This table holds calculated maximum gap near the Fermi level and distance to the site's neighbours for 11 point defects in crystals that contain titanium. The method is PBEsol, the unnamed program.

| crystal | crystal structure | defect | max. gap near the Fermi level (eV) | mean distance to neighbours (Å) |
|---|---|---|---|---|
| Mg2TiO4 | spinel | 12.5% Cl | 2.9 | 2.4200 |
| TiSiO4 | C2 | 12.5% N | 2.5 | 1.7738 |
| Ti2SnO6 | C2 | Sb-doped, cell of 36 atoms | 2.2 | 1.9667 |
| LiLaTi2O6 | Pmm2 | Hf-doped, cell of 40 atoms | 2.2 | 2.0431 |
| ThTi2O6 | C2/c | Mn-doped, cell of 36 atoms | 2.0 | 1.8927 |
| Zr2HfTiO8 | P2 | N-doped, cell of 48 atoms | 2.0 | 2.0736 |
| TiSi2Ge3N8 | Pm | S-doped, cell of 42 atoms | 1.8 | 2.2149 |
| SrHfTiPbO6 | Pmm2 | Ni-doped, cell of 40 atoms | 1.4 | 1.8979 |
| TiSnO4 | Cmmm | V-doped, cell of 24 atoms | 1.2 | 1.9450 |
| TiNi4GeO8 | F-43m | 3.12% N | 0.4 | 1.8807 |
| Hf3TiSe8 | – | Br-doped, sheet, cell of 36 atoms | 0.2 | 2.7652 |

- The maximum gap near the Fermi level is largest for Mg2TiO4 with 12.5% Cl and smallest for Br-doped Hf3TiSe8, at 2.9 eV and 0.2 eV.
- Sorting by distance to the site's neighbours leaves the maximum gap near the Fermi level without any clear pattern.
- For Mn-doped ThTi2O6, distance to the site's neighbours 1.8927 Å and maximum gap near the Fermi level 2.0 eV, for TiNi4GeO8 with 3.12% N, 1.8807 Å and 0.4 eV: close in distance to the site's neighbours, clearly apart in maximum gap near the Fermi level.